Table of formation energy and mean nearest-neighbour distance for crystals of space group R-3m that contain sulfur

Each row is one of 11 crystals of space group R-3m that contain sulfur. The columns give the formation energy and mean nearest-neighbour distance. These are calculated values, obtained with PET-OMat-S in UPET.

| crystal | formation energy (eV/atom) | mean nearest-neighbour distance (Å) |
|---|---|---|
| Ba2TeS | -1.9144 | 3.3355 |
| Pb5Se3S2 | -0.5584 | 3.0581 |
| SnPb4Se3S2 | -0.5317 | 3.0279 |
| NaLaS2 | -1.8678 | 2.9271 |
| KDyS2 | -1.8979 | 2.8803 |
| ZrTiS4 | -1.0910 | 2.5093 |
| LiVS2 | -1.0664 | 2.4340 |
| InCo3SnS2 | -0.3725 | 2.3087 |
| MgNi4S8 | -0.3753 | 2.2980 |
| GaCo3SnS2 | -0.3712 | 2.2828 |
| AlCo3SnS2 | -0.4094 | 2.2808 |

Among these crystals, the formation energy of GaCo3SnS2 is highest, at -0.3712 eV/atom. The formation energy of Ba2TeS is lowest, at -1.9144 eV/atom. Sorting by formation energy roughly reverses the order by mean nearest-neighbour distance. Crystals with a higher formation energy mostly have a smaller mean nearest-neighbour distance. The trend does not hold for Pb5Se3S2 and KDyS2. Formation energy: -0.5584 eV/atom for Pb5Se3S2, -1.8979 eV/atom for KDyS2. Mean nearest-neighbour distance: 3.0581 Å for Pb5Se3S2, 2.8803 Å for KDyS2. So Pb5Se3S2 has the higher formation energy, but its mean nearest-neighbour distance is larger. This also happens for SnPb4Se3S2 and ZrTiS4. SnPb4Se3S2 has a higher formation energy than ZrTiS4 (-0.5317 eV/atom vs. -1.0910 eV/atom). Its mean nearest-neighbour distance is still larger than that of ZrTiS4 (3.0279 Å vs. 2.5093 Å). For the 4 crystals that contain tin, the formation energy averages -0.4212 eV/atom. For the remaining crystals it averages -1.2530 eV/atom.